**On the maximum gap near the Fermi level and substitution energy of point defects in crystals that contain strontium**

The following table holds calculated maximum gap near the Fermi level and substitution energy for 7 point defects in crystals that contain strontium. The calculations used PBEsol and were run in VASP.

```
crystal,crystal structure,defect,max. gap near the Fermi level (eV),substitution energy (eV)
SrLi4Se2Br2,P4/mmm,"Cl-doped, cell of 36 atoms",2.70,0.4
Sr2SnS4,Ama2,"Ga-doped, cell of 28 atoms",2.42,0.7
Sr2NCl,R-3m,"O-doped, +1% biaxial strain in the (0001) plane, cell of 28 atoms",1.72,-3.0
BaSrTi2O6,I4mm,"N-doped, cell of 40 atoms",1.18,5.2
SrBi2O6,P-31m,"Cl-doped, cell of 27 atoms",0.96,0.8
BaSrBrN,R3m,"C-doped, cell of 28 atoms",0.60,3.8
SrTiO3,I4/mcm,"Ir-doped, cell of 40 atoms",0.40,11.1
```

Of the crystals in the table, Cl-doped SrLi4Se2Br2 has the largest maximum gap near the Fermi level, 2.70 eV, and Ir-doped SrTiO3 the smallest maximum gap near the Fermi level, 0.40 eV. On the whole, a higher substitution energy goes with a smaller maximum gap near the Fermi level. Cl-doped SrLi4Se2Br2 and O-doped Sr2NCl depart from this pattern. The substitution energy is higher for Cl-doped SrLi4Se2Br2 (0.4 eV) than for O-doped Sr2NCl (-3.0 eV), yet the maximum gap near the Fermi level of Cl-doped SrLi4Se2Br2, at 2.70 eV, is larger than the 1.72 eV found for O-doped Sr2NCl. The defects carry no charge, and atoms removed or added are exchanged with the pure elements.